## Results for crystals that contain tin: densities of states near the Fermi level

The table lists the densities of states near the Fermi level of 9 crystals that contain tin, which we calculate with vdW-DF-C09 in SIESTA 5.4.2. The crystal structures stem from an earlier relaxation with r2SCAN. The mean atomic mass does not come from the calculations. It follows from the formula.

<table>
<tr><th>crystal</th><th>structure</th><th>mean atomic mass (u)</th><th>DOS within 0.2 eV of the Fermi level (states/eV per atom)</th></tr>
<tr><td>Ni2Cu3AgSn2</td><td>Pmm2</td><td>81.7</td><td>0.45</td></tr>
<tr><td>Sn4C3O</td><td>R-3m</td><td>65.9</td><td>0.22</td></tr>
<tr><td>ScPt2Sn</td><td>Heusler</td><td>138.5</td><td>0.51</td></tr>
<tr><td>Si2GeSnC2</td><td>Cm</td><td>45.3</td><td>0.07</td></tr>
<tr><td>Si4GeSn3</td><td>Cmm2</td><td>67.6</td><td>0.03</td></tr>
<tr><td>Si4Ge4SnC</td><td>Imm2</td><td>53.4</td><td>0.10</td></tr>
<tr><td>Ag3Sn</td><td>Pmmn</td><td>110.6</td><td>0.28</td></tr>
<tr><td>AuSn4</td><td>Ccce</td><td>134.4</td><td>0.44</td></tr>
<tr><td>NiIrSn4</td><td>P4/mmm</td><td>121.0</td><td>0.35</td></tr>
</table>

The density of states near the Fermi level is highest for ScPt2Sn, at 0.51 states/eV per atom, and lowest for Si4GeSn3, at 0.03 states/eV per atom. The mean atomic mass and the density of states near the Fermi level tend to move together: where the mean atomic mass is higher, the density of states near the Fermi level is usually higher too.

A comparison of Si4GeSn3 and Si4Ge4SnC runs against this tendency. Si4GeSn3 has the higher mean atomic mass of the two (67.6 u against 53.4 u), while its density of states near the Fermi level (0.03 states/eV per atom) is lower than that of Si4Ge4SnC (0.10 states/eV per atom). NiIrSn4 and Ni2Cu3AgSn2 contradict the tendency too. The mean atomic mass is 121.0 u for NiIrSn4 and 81.7 u for Ni2Cu3AgSn2, so NiIrSn4 has the higher mean atomic mass, yet the density of states near the Fermi level of NiIrSn4, at 0.35 states/eV per atom, is lower than the value of 0.45 states/eV per atom for Ni2Cu3AgSn2. The 3 crystals that contain germanium have a mean density of states near the Fermi level of 0.07 states/eV per atom, and the others have one of 0.38 states/eV per atom.